Crystals that contain indium: minimum optical phonon frequency, elastic constant C13 and Young's modulus

Here you will find 13 crystals that contain indium, each with its minimum optical phonon frequency, elastic constant C13 and Young's modulus as calculated in the unnamed plane-wave code at the PBE level.

```
crystal    structure  min. optical phonon at Γ (cm⁻¹)  C13 (GPa)  Young's modulus (GPa)
InFe2Co       P4/mmm                            81.96      109.6                  149.6
Ti2InNi2P        R3m                           122.65       88.4                  167.7
ZnInTlO4         R3m                            59.55       86.6                   95.1
Y2ScInN4        R-3m                            87.36       82.7                  247.3
Ga5In3N8        P3m1                            43.94       80.9                  194.3
Ga2InCuO4      P-6m2                            48.35       63.4                  164.8
ScNbInC       P6_3mc                            60.00       53.3                  208.2
ScIn3C3     P6_3/mmc                            36.00       51.5                  167.8
InAg3O2         R-3m                            31.71       45.4                   14.0
InBP2           P3m1                            79.48       45.1                  108.4
GaInS2        P4/mmm                            54.21       38.2                   62.9
GaInSe3     P6_3/mmc                          −117.52       29.9                   43.9
GaIn2As2P       P3m1                            30.44       29.0                   75.6
```

The minimum optical phonon frequency mostly rises along with the elastic constant C13. Ga5In3N8 does not fit this tendency. Its elastic constant C13 is higher than that of InBP2 (80.9 GPa against 45.1 GPa), yet its minimum optical phonon frequency is lower (43.94 cm⁻¹ against 79.48 cm⁻¹). The same break in the trend shows up for ScIn3C3 and GaInS2. Although ScIn3C3 has the higher elastic constant C13 of the two (51.5 GPa versus 38.2 GPa), its minimum optical phonon frequency (36.00 cm⁻¹) is lower than that of GaInS2 (54.21 cm⁻¹). Splitting the table helps here: 5 crystals contain gallium, with a mean minimum optical phonon frequency of 11.88 cm⁻¹, against 69.84 cm⁻¹ for the others. Ti2InNi2P has the highest minimum optical phonon frequency in the table, at 122.65 cm⁻¹, and GaInSe3 the lowest, at −117.52 cm⁻¹.

A quick guide to reading the table: any frequency listed with a minus sign is really imaginary, and an imaginary frequency tells us the structure isn't stable in this form. Whether all of these crystals can be made is not something these calculations show. A few of them exist only on paper.